Computed values for point defects in crystals that contain cadmium: maximum shift of a host atom, maximum gap near the Fermi level and outward shift of the neighbours

The table below lists the maximum shift of a host atom, maximum gap near the Fermi level and outward shift of the neighbours of 9 point defects in crystals that contain cadmium, all calculated with LDA in SIESTA 5.4.2.

```
crystal      crystal structure                                                    defect  max. shift of a host atom (Å)  max. gap near the Fermi level (eV)  mean outward shift of neighbours (Å)
Mg2ZnCdO4                 P3m1                              Zn vacancy, cell of 31 atoms                          0.198                                 1.1                                  0.15
Cd2AsPSe6                    –  Se-on-Cd antisite (site 2 of 2), sheet, cell of 30 atoms                          0.649                                 0.5                                  0.10
Mg3Cd3Te2S4                 Pm         Cd-on-Mg antisite (site 1 of 3), cell of 48 atoms                          0.073                                 1.0                                  0.04
CdZnS2                     R3m                              Zn vacancy, cell of 27 atoms                          0.305                                 1.6                                 −0.09
MgZnCdTe3                 P3m1                       Zn-on-Mg antisite, cell of 24 atoms                          0.129                                 1.0                                 −0.10
ZnCd3Se4                 P-43m                       Zn-on-Cd antisite, cell of 32 atoms                          0.143                                 0.7                                 −0.14
Cd5Te2SeS2                 R3m                 S vacancy (site 1 of 2), cell of 29 atoms                          0.757                                 0.3                                 −0.24
MgCd2S3                   P3m1       S vacancy (next to 1 Cd and 3 Mg), cell of 23 atoms                          0.782                                 1.7                                 −0.25
Cd2HgTe3                 I-4m2                              Hg vacancy, cell of 29 atoms                          0.397                                 0.5                                 −0.40
```

In this table, the outward shift of the neighbours and the maximum gap near the Fermi level show no clear relation to each other. If the table is divided into the 3 crystals that contain selenium and the others, the mean maximum gap near the Fermi level of the two groups is 0.5 eV and 1.1 eV respectively.